Table of mean nearest-neighbour distance and maximum zone-centre phonon frequency without LO shift for crystals that contain potassium

The data set covers 10 crystals that contain potassium. Their mean nearest-neighbour distance and maximum zone-centre phonon frequency without LO shift are computed values, from MACE-MPA-0 calculations run in MACE. The mean atomic mass is not a calculated result. It follows directly from the chemical formula.

```
crystal     structure  mean nearest-neighbour distance (Å)  max. phonon at Γ, no LO shift (cm⁻¹)  mean atomic mass (u)
KMgBO3       P6_3/mmc                                1.737                                1112.3                    20
KLaTi2O6        I-42m                                2.101                                 784.4                    37
KNbO3            P4mm                                2.116                                 626.8                    36
KLaRu2O6        I-42m                                2.118                                 577.8                    48
K3TaNb2O9        P4mm                                2.123                                 831.8                    42
K4BiPO5          Amm2                                2.192                                 987.2                    43
KMg2InS4        I-42m                                2.559                                 306.0                    41
K3Ta2NbSe9     P4/mmm                                2.765                                 188.3                    86
KHf2BiSe6      P4/mmm                                2.792                                 238.2                   108
RbKTe3         Cmc2_1                                3.189                                 147.2                   101
```

There is a broad tendency for a larger mean nearest-neighbour distance to go with a lower maximum zone-centre phonon frequency without LO shift. The trend does not hold for K4BiPO5 and KNbO3. Although K4BiPO5 has the larger mean nearest-neighbour distance of the two (2.192 Å versus 2.116 Å), its maximum zone-centre phonon frequency without LO shift of 987.2 cm⁻¹ is higher than that of KNbO3 (626.8 cm⁻¹). Across the set, maximum zone-centre phonon frequency without LO shift ranges from 147.2 cm⁻¹ for RbKTe3 to 1112.3 cm⁻¹ for KMgBO3.